Calculated effective electron mass and band gap of crystals that contain sulfur

r2SCAN calculations in VASP give the effective electron mass and band gap shown below for 9 crystals that contain sulfur. These calculations use structures relaxed with r2SCAN+D3(BJ). Only the mean atomic mass is not a calculated quantity, as it is set by the formula.

| crystal | structure | mean atomic mass (u) | electron mass (mₑ) | band gap (eV) |
|---|---|---|---|---|
| GaInSeS | P6_3mc | 74 | 0.16 | 1.33 |
| H2C7S6 | P-1 | 19 | 2.42 | 1.21 |
| Zr2HfS6 | P-3m1 | 61 | 0.68 | 1.18 |
| HfSn2S6 | C2/m | 68 | 0.77 | 1.04 |
| Sb4Se3S3 | P2_1/m | 82 | 0.34 | 1.00 |
| In4Se3S | P-6m2 | 91 | 0.13 | 0.93 |
| In6Se5S | Cm | 93 | 0.13 | 0.89 |
| WMoTeS3 | Cm | 84 | 0.56 | 0.81 |
| Sb8Te5SeS6 | Pm | 94 | 0.29 | 0.56 |

Broadly, a crystal with a higher mean atomic mass has a smaller band gap. One case against the tendency is GaInSeS versus Zr2HfS6: mean atomic mass 74 u against 61 u, but band gap 1.33 eV against 1.18 eV, so the band gap of GaInSeS is larger.